Density of states near the Fermi level and defect formation energy for point defects in crystals that contain aluminium

Given below: density of states near the Fermi level and defect formation energy of 11 point defects in crystals that contain aluminium. All values were calculated with r2SCAN, using VASP.

```
crystal,crystal structure,defect,DOS within 0.4 eV of the Fermi level (states/eV per atom),defect formation energy (eV)
TiNbAl12W2,Pmmm,"Ti-on-Al antisite (site 4 of 6), cell of 32 atoms",0.3,0.50
Al5Mo,R-3c,"Al vacancy (next to 9 Al and 3 Mo), cell of 47 atoms",0.2,1.36
HfAl3,I4/mmm,"Al-on-Hf antisite, cell of 32 atoms",0.3,3.04
ZrAl3,I4/mmm,"Zr-on-Al antisite (site 1 of 3), cell of 40 atoms",0.3,4.07
HfAl2,P6_3/mmc,"Al-on-Hf antisite, cell of 36 atoms",0.4,2.88
TiAl3,I4/mmm,"H interstitial, cell of 37 atoms",0.4,0.16
ZrAl2Ga,I4/mmm,"Al vacancy, cell of 35 atoms",0.4,2.64
Ti3Al8Mo,Amm2,"Ti-on-Al antisite (next to 8 Al, 2 Mo and 2 Ti), cell of 36 atoms",0.5,0.23
NbAlRu2,Heusler,"Ru-on-Al antisite, cell of 32 atoms",0.3,3.77
Nb6AlGa,Pm-3,"Al-on-Nb antisite, cell of 32 atoms",1.0,-0.55
AlCoCu,P3m1,"Co-on-Al antisite, cell of 27 atoms",0.5,-0.15
```

Of all entries, the Zr-on-Al antisite in ZrAl3 has the highest defect formation energy and the Al-on-Nb antisite in Nb6AlGa the lowest: 4.07 eV and -0.55 eV. The defect formation energy tends to be lower where the density of states near the Fermi level is higher. Counterexample: the Al-on-Hf antisite in HfAl2 and the Ti-on-Al antisite in TiNbAl12W2. Density of states near the Fermi level: 0.4 states/eV per atom and 0.3 states/eV per atom. Defect formation energy: 2.88 eV and 0.50 eV. So the Al-on-Hf antisite in HfAl2 has the higher density of states near the Fermi level and yet the higher defect formation energy. For the 3 crystals that contain titanium, the defect formation energy averages 0.30 eV. For the remaining crystals it averages 2.13 eV.

All defects are taken as neutral. The energies refer to exchange of atoms with the pure elements.